Using VASP with LMBJ, we obtained the effective electron masses of 6 crystals that contain tellurium, listed in the table below. Before these calculations, all structures were relaxed with a different method, r2SCAN. Mean atomic masses are taken from the formulas and do not depend on the calculations.

```
crystal,structure,mean atomic mass (u),electron mass (mₑ)
ZnCd3Te4,P3m1,114,0.153
LiTaCu2Te4,P-42m,103,1.056
MgCu2GeTe4,I-42m,92,0.348
AlGaTe2,I4/mcm,88,0.527
ZnBeTe2,Pmc2_1,82,0.351
B2TeC,I-42d,40,0.279
```

Sorting the crystals by mean atomic mass gives no recognizable pattern in the effective electron mass. Of all entries, LiTaCu2Te4 has the largest effective electron mass, 1.056 mₑ, and ZnCd3Te4 the smallest, 0.153 mₑ.